For this exercise we took 8 crystals of three elements and calculated their density of states near the Fermi level, density and volume per atom with sX-LDA, using VASP 6.6.1. The results are in the table. The mean atomic mass in the table was not a result of the calculations. It followed directly from the chemical formula.

```
crystal                DOS within 0.2 eV of the Fermi level (states/eV per atom)  mean atomic mass (u)  density (g/cm³)  volume per atom (Å³)
LiMgSb (half-Heusler)                                                        0.2                    51             4.29                  19.7
MgInSb (half-Heusler)                                                        0.3                    87             5.12                  28.2
MgCuSb (half-Heusler)                                                        0.1                    70             6.03                  19.2
La3ScO (Pm-3m)                                                               0.7                    96             6.08                  26.1
MgAgSb (half-Heusler)                                                        0.1                    85             6.33                  22.2
La3GaO (Pm-3m)                                                               0.4                   100             6.83                  24.4
La3InO (Pm-3m)                                                               0.4                   110             7.14                  25.5
MgAuSb (half-Heusler)                                                        0.1                   114             8.71                  21.8
```

Looking down the density column, we found the largest value for MgAuSb (8.71 g/cm³) and the smallest for LiMgSb (4.29 g/cm³). The mean atomic mass and the density tended to move together. Crystals whose mean atomic mass was higher mostly had a density that was higher. The trend did not hold for every pair. MgInSb had the higher mean atomic mass (87 u against 70 u), yet its density (5.12 g/cm³) was lower than that of MgCuSb (6.03 g/cm³). At first it may seem odd that MgInSb was less dense than MgCuSb while having heavier atoms. The explanation was the space each atom occupied, 28.2 Å³ for MgInSb against 19.2 Å³ for MgCuSb. Density is mean atomic mass divided by volume per atom, and here the volume won. In the series MgCuSb 6.03 g/cm³, MgAgSb 6.33 g/cm³, MgAuSb 8.71 g/cm³, only one element changed, each time to the next one down the same group. Each step raised the density.